**Calculated maximum atomic spin moment, surface energy and mean nearest-neighbour distance for a set of films that contain cobalt**

The table below lists the maximum atomic spin moment, surface energy and mean nearest-neighbour distance of 9 films that contain cobalt. All values were calculated with PBE in GPAW.

| crystal | crystal structure | film | max. spin moment of an atom (μB) | surface energy (J/m²) | mean nearest-neighbour distance (Å) |
|---|---|---|---|---|---|
| FeCo2(0001) | P-3m1 | 6.2 Å | 2.52 | 2.18 | 2.491 |
| Co4Ir(001) | C2/m | 5.4 Å | 1.81 | 2.63 | 2.463 |
| Fe2CoAg(110) | Pmmm | 6.4 Å | 2.79 | 1.62 | 2.461 |
| Co2Rh(10-10) | CdI2 type | 11.3 Å | 1.94 | 2.22 | 2.457 |
| Co2RhRu(110) | P4/mmm | 3.7 Å | 1.67 | 2.44 | 2.457 |
| FeCo(100) | C2/m | 8.5 Å | 2.91 | 2.51 | 2.399 |
| CaCo2P2(100) | I4/mmm | 5.8 Å | 0.00 | 1.32 | 2.307 |
| Fe2Co(110) | Cmme | 3.5 Å | 2.78 | 2.46 | 2.305 |
| CoNiF4(010) | Cmmm | 10.0 Å | 2.72 | 0.47 | 2.010 |

No evident connection between the maximum atomic spin moment and the mean nearest-neighbour distance can be discerned in these data. Of all the entries, FeCo(100) shows the largest maximum atomic spin moment (2.91 μB), while CaCo2P2(100) shows the smallest maximum atomic spin moment (0.00 μB).